## Calculated effective electron mass, formation energy and mean nearest-neighbour distance of crystals that contain sulfur

For 12 crystals that contain sulfur, the table gives effective electron mass, formation energy and mean nearest-neighbour distance. The values come from rVV10 calculations that I run in the unnamed code. The mean atomic mass is not a calculated result. It follows from the formula alone.

```
crystal	structure	electron mass (mₑ)	formation energy (eV/atom)	mean atomic mass (u)	mean nearest-neighbour distance (Å)
Mo4Te5S3	Cm	0.678	-0.45	93.2	2.5704
HfPtS4	P2/m	0.429	-1.00	83.6	2.4819
Hf3SnS8	P-3m1	0.575	-1.40	75.9	2.5810
PtSnS4	C2/m	0.407	-0.50	73.7	2.4677
GeSnS2	P4mm	0.277	-0.35	63.9	2.6492
GeSnS4	P-3m1	0.399	-0.37	53.3	2.5468
BeSnS2	P-6m2	0.980	-0.67	48.0	2.3189
Si2TeS3	Cm	0.758	-0.52	46.7	2.2252
PdSiS3	C2/m	0.492	-0.62	46.1	2.2079
PdPtS4O10	P-1	2.438	-0.94	36.9	1.6204
VMnP2S6	C2	1.525	-0.57	36.0	2.1639
SiPS3	Pc	0.634	-0.26	31.0	2.1175
```

PdPtS4O10 has the largest effective electron mass in the table, 2.438 mₑ, and GeSnS2 the smallest, 0.277 mₑ. I see a tendency for the mean nearest-neighbour distance to be smaller in crystals whose effective electron mass is larger. Mo4Te5S3 and PtSnS4 go against this: Mo4Te5S3 has the larger effective electron mass (0.678 mₑ against 0.407 mₑ), yet its mean nearest-neighbour distance is larger, 2.5704 Å against 2.4677 Å.